**Table of Debye temperature and Young's modulus for crystals that contain magnesium**

The Debye temperature and Young's modulus given here for 7 crystals that contain magnesium are results of WC calculations run in SIESTA.

```
crystal     structure  elastic Debye temperature (K)  Young's modulus (GPa)
Mg2ZnCdSe4      P-42m                            219                   43.7
MgTe        NiAs type                            250                   61.9
MgSiAs2         I-42d                            317                   69.4
MgGeAs2         I-42d                            275                   62.2
CaMg2N2         P-3m1                            704                  180.6
Mg4SiGe        P4/mmm                            508                  111.5
MgZnO2          P-4m2                            433                  100.5
```

Among these crystals, the Young's modulus is highest for CaMg2N2 (180.6 GPa) and lowest for Mg2ZnCdSe4 (43.7 GPa). Without exception, ranking by the Young's modulus reproduces the ranking by the Debye temperature.